Using VASP at the OFR2 level, we have calculated the lattice parameter c and volume per atom of 6 crystals of the WC type, and the table below sets them side by side.

```json
[
  {"crystal": "YTe", "c (Å)": 4.006, "volume per atom (Å³)": 28.63},
  {"crystal": "ZrTe", "c (Å)": 3.853, "volume per atom (Å³)": 23.66},
  {"crystal": "HfTe", "c (Å)": 3.833, "volume per atom (Å³)": 22.86},
  {"crystal": "TiTe", "c (Å)": 3.621, "volume per atom (Å³)": 20.78},
  {"crystal": "ScN", "c (Å)": 2.810, "volume per atom (Å³)": 11.58},
  {"crystal": "MoN", "c (Å)": 2.840, "volume per atom (Å³)": 10.04}
]
```

The volume per atom ranges from 10.04 Å³ for MoN up to 28.63 Å³ for YTe. On the whole, crystals with a larger lattice parameter c also tend to have a larger volume per atom, although the trend is not without exceptions. The tendency does not hold for MoN and ScN. With a larger lattice parameter c (2.840 Å against 2.810 Å), MoN still has a smaller volume per atom (10.04 Å³ against 11.58 Å³). In the series TiTe 20.78 Å³, ZrTe 23.66 Å³, HfTe 22.86 Å³, only one element changes, moving down a group of the periodic table, yet the volume per atom neither rises nor falls all the way.